## The volume per atom, Poisson's ratio and shear modulus of crystals that contain lithium

This table gives calculated values of the volume per atom, Poisson's ratio and shear modulus for 13 crystals that contain lithium, with every calculation done in UPET 0.3.1 at the PET-MAD-S 1.6 level.

| crystal | structure | volume per atom (Å³) | Poisson's ratio | shear modulus (GPa) |
|---|---|---|---|---|
| SrLi4Se2Cl2 | P4/mmm | 24.0 | 0.327 | 10.35 |
| Li2PbSbP | P4mm | 23.4 | 0.404 | 7.69 |
| LiBr | rock salt | 20.5 | 0.225 | 18.67 |
| LiIn2Pd | Heusler | 17.6 | 0.315 | 30.12 |
| Li5AgCl6 | P-3m1 | 17.6 | 0.269 | 19.71 |
| Li2Ag | P6/mmm | 15.9 | 0.302 | 14.80 |
| LiAl | Fd-3m | 15.9 | 0.175 | 38.13 |
| Rb2LiRhF6 | P-3m1 | 15.3 | 0.333 | 11.14 |
| LiGa | Fd-3m | 14.8 | 0.186 | 38.52 |
| LiInW2O6 | Fm-3m | 12.1 | 0.303 | 99.68 |
| NaLiSi4N6 | Cm | 10.2 | 0.216 | 121.87 |
| LiBC5 | Amm2 | 8.8 | 0.217 | 94.40 |
| NaLiV2O4 | P-3m1 | 8.8 | 0.217 | 116.85 |

Crystals with a higher shear modulus tend to have a lower Poisson's ratio, although this is a general tendency and not a strict rule. Not all crystals fit this pattern, as the case of NaLiV2O4 and LiAl shows: the shear modulus of NaLiV2O4 is higher (116.85 GPa against 38.13 GPa), while its Poisson's ratio is higher (0.217 against 0.175). However, such calculations say nothing about whether all of these crystals can be made, and some exist only as theoretical structures.